Work function and density of states near the Fermi level across a set of films with (11-20) faces

In this section we turn to 14 films with (11-20) faces, whose work function and density of states near the Fermi level were calculated with rev-vdW-DF2 using CP2K 2026.2 and are set out in the table below. The crystal structures used here had been relaxed beforehand with PBE.

| crystal | crystal structure | film | work function (eV) | DOS within 0.2 eV of the Fermi level (states/eV per atom) |
|---|---|---|---|---|
| TaWMo(11-20) | P3m1 | 11.3 Å | 4.952 | 0.665 |
| MoP(11-20) | WC type | 6.5 Å | 4.875 | 0.791 |
| CoPtO2(11-20) | R-3m | 7.1 Å | 4.830 | 0.565 |
| MoSiC2(11-20) | P6_3mc | 7.8 Å | 4.821 | 0.503 |
| SnGeSiC(11-20) | P3m1 | 5.6 Å | 4.780 | 0.371 |
| TiTaSi2(11-20) | R-3m | 3.6 Å | 4.632 | 0.649 |
| Rh(11-20) | hcp | 5.5 Å | 4.507 | 2.060 |
| Si3SnC2(11-20) | P3m1 | 7.0 Å | 4.464 | 0.177 |
| Nb2MoCN2(11-20) | P-6m2 | 8.9 Å | 4.386 | 0.485 |
| AlInBi2(11-20) | R-3m | 6.4 Å | 4.230 | 0.737 |
| TaMoN2(11-20) | P6_3/mmc | 5.8 Å | 4.138 | 0.416 |
| HfNbC2(11-20) | R-3m | 9.7 Å | 3.940 | 0.379 |
| ZrMoN2(11-20) | P-6m2 | 7.5 Å | 3.937 | 0.732 |
| LaY(11-20) | R3m | 5.5 Å | 2.963 | 2.023 |

If one sets the density of states near the Fermi level against the work function, no consistent pattern emerges for these crystals.